# Formation energy and basal-plane phonon-limited hole mobility at 300 K in a set of crystals that contain nitrogen

This table collects calculated formation energy and basal-plane phonon-limited hole mobility at 300 K for 9 crystals that contain nitrogen, obtained with r2SCAN in VASP. Mobilities combine HSE06 bands (VASP) with GGA electron–phonon couplings (Quantum ESPRESSO).

| crystal | structure | formation energy (eV/atom) | basal-plane phonon-limited hole mobility at 300 K (cm²/(V s)) |
|---|---|---|---|
| InSiCN | P3m1 | -0.197 | 57.2 |
| AlGaIn2N4 | P3m1 | -0.549 | 53.0 |
| GaSiCN | P3m1 | -0.558 | 101.3 |
| Ba2AuN | R3m | -0.710 | 12.1 |
| AlSiCN | P3m1 | -0.987 | 109.9 |
| Ti2CN4 | P-3m1 | -1.069 | 25.8 |
| CaMoN2 | P6_3/mmc | -1.111 | 1074.7 |
| GaAl3N4 | P3m1 | -1.433 | 37.4 |
| Zr2N2O | I4/mmm | -2.412 | 107.9 |

The formation energy does not follow the basal-plane phonon-limited hole mobility at 300 K in any clear way for these crystals. The highest basal-plane phonon-limited hole mobility at 300 K belongs to CaMoN2, at 1074.7 cm²/(V s), while Ba2AuN has the lowest, at 12.1 cm²/(V s). The basal-plane phonon-limited hole mobility at 300 K is almost equal for AlSiCN and Zr2N2O, at 109.9 cm²/(V s) and 107.9 cm²/(V s), while the formation energy differs clearly, at -0.987 eV/atom and -2.412 eV/atom.